Below are density of states near the Fermi level and net spin moment per atom for 10 films with (11-20) faces that contain cobalt, as obtained from calculations with r2SCAN in VASP. The crystal structures were relaxed with PBEsol beforehand.

```
crystal            crystal structure                    film  DOS within 0.2 eV of the Fermi level (states/eV per atom)  net moment per atom (μB)
Ba2CoPdAs2(11-20)                  –  9 Å, Co at the surface                                                        0.4                      0.38
Al3Co(11-20)                    R-3m                   7.0 Å                                                        0.5                      0.32
Al2Co(11-20)               CdI2 type                   6.9 Å                                                        0.6                      0.40
CoCuPt(11-20)                   P3m1                   6.6 Å                                                        0.6                      0.79
CoRh(11-20)                     R-3m                   6.5 Å                                                        0.8                      1.45
CoNiCu(11-20)                   P3m1                   4.9 Å                                                        0.8                      0.88
MnCo(11-20)                  WC type                   4.9 Å                                                        0.9                      2.66
CoNi(11-20)                  WC type                   4.9 Å                                                        1.0                      1.36
CoNiRu(11-20)                   P3m1                   3.8 Å                                                        1.1                      1.20
CoRu(11-20)                     R-3m                   7.7 Å                                                        1.2                      1.09
```

The density of states near the Fermi level ranges from 0.4 states/eV per atom for Ba2CoPdAs2(11-20) to 1.2 states/eV per atom for CoRu(11-20). Density of states near the Fermi level and net spin moment per atom tend to move together here. Crystals with a higher density of states near the Fermi level mostly show a larger net spin moment per atom. Compared with CoRh(11-20), CoRu(11-20) has a higher density of states near the Fermi level (1.2 states/eV per atom against 0.8 states/eV per atom) but a smaller net spin moment per atom (1.09 μB against 1.45 μB), contrary to the tendency.